Crystals with the wurtzite structure: lattice parameter c, band gap and bulk modulus

For 7 crystals with the wurtzite structure, the table gives lattice parameter c, band gap and bulk modulus. The values come from vdW-DF-C09 calculations run in SIESTA 5.4.2.

| crystal | c (Å) | band gap (eV) | bulk modulus (GPa) |
|---|---|---|---|
| InAs | 7.1184 | 0.00 | 55 |
| AlP | 6.3923 | 1.89 | 83 |
| BN | 4.2236 | 5.20 | 381 |
| InP | 6.8772 | 0.56 | 64 |
| InSb | 7.6209 | 0.00 | 42 |
| BP | 5.3283 | 1.07 | 165 |
| GaP | 6.3832 | 1.27 | 79 |

For the 3 entries that contain indium, the mean band gap comes to 0.19 eV, while the rest come to 2.36 eV. On the whole, band gap follows bulk modulus: where the bulk modulus is higher, the band gap tends to be larger. BP and AlP go against this: BP has the higher bulk modulus of the two (165 GPa against 83 GPa), yet its band gap is smaller, 1.07 eV against 1.89 eV.